### Calculated density and volume per atom for crystals that contain copper

For 13 crystals that contain copper I computed the density and volume per atom with CHGNet 0.3.0+D3(BJ) in the chgnet package, and the results are collected in the table below. Unlike the other columns, the mean atomic mass is simply worked out from the formula.

| crystal | structure | density (g/cm³) | volume per atom (Å³) | mean atomic mass (u) |
|---|---|---|---|---|
| CuH4C5SN3 | P2_1 | 2.27 | 10.5 | 14.4 |
| AlCuS2 | R3m | 3.56 | 18.0 | 38.7 |
| AlCuS2 | P1 | 3.58 | 18.0 | 38.7 |
| CuCl | wurtzite | 4.39 | 18.7 | 49.5 |
| CuInS2 | I-42d | 4.86 | 20.7 | 60.6 |
| CdCu2SnS4 | I-42m | 4.87 | 20.7 | 60.8 |
| CuBr | wurtzite | 5.44 | 21.9 | 71.7 |
| GaCuSe2 | I-42d | 5.59 | 21.6 | 72.8 |
| ZnCu2GeSe4 | I-42m | 5.63 | 21.4 | 72.6 |
| CdCu2SnSe4 | I-42m | 5.75 | 24.3 | 84.3 |
| CuI | wurtzite | 5.94 | 26.6 | 95.2 |
| AlCuW2O8 | P2 | 7.60 | 10.7 | 48.9 |
| CuWO4 | P-1 | 7.63 | 11.3 | 51.9 |

- Of all the entries, CuI shows the largest volume per atom (26.6 Å³) and CuH4C5SN3 the smallest (10.5 Å³).
- As a rough rule in this table, the volume per atom is larger for crystals whose mean atomic mass is higher, although not every pair follows it.
- The trend breaks for AlCuW2O8 relative to AlCuS2 (R3m), where a higher mean atomic mass (48.9 u rather than 38.7 u) comes with a volume per atom that is smaller, namely 10.7 Å³ rather than 18.0 Å³.